Listed below are density and mean nearest-neighbour distance of 13 crystals of two elements. All values were calculated with rVV10 using Quantum ESPRESSO 7.5.

| crystal | density (g/cm³) | mean nearest-neighbour distance (Å) |
|---|---|---|
| TaC (rock salt) | 14.1 | 2.25 |
| VPt (Pmma) | 14.0 | 2.70 |
| FeRu (WC type) | 10.5 | 2.55 |
| RuSi (CsCl type) | 8.3 | 2.56 |
| HgS (P6_3mc) | 7.1 | 2.61 |
| PbS2 (P4_2/nmc) | 5.6 | 2.61 |
| SiTe2 (CdI2 type) | 5.5 | 2.78 |
| Ge2C3 (R3m) | 5.2 | 1.80 |
| SiSe2 (P6_3/mmc) | 4.8 | 2.61 |
| GeS (rock salt) | 4.2 | 2.75 |
| GeS (Pnma) | 3.9 | 2.49 |
| SiSe2 (C222_1) | 3.6 | 2.32 |
| MgS (P6_3mc) | 2.0 | 2.46 |

SiTe2 has the largest mean nearest-neighbour distance in the table, 2.78 Å. The smallest belongs to Ge2C3, with 1.80 Å. In these data, mean nearest-neighbour distance does not follow density in any clear way. TaC and VPt have nearly the same density, 14.1 g/cm³ and 14.0 g/cm³, but clearly different mean nearest-neighbour distances, 2.25 Å and 2.70 Å.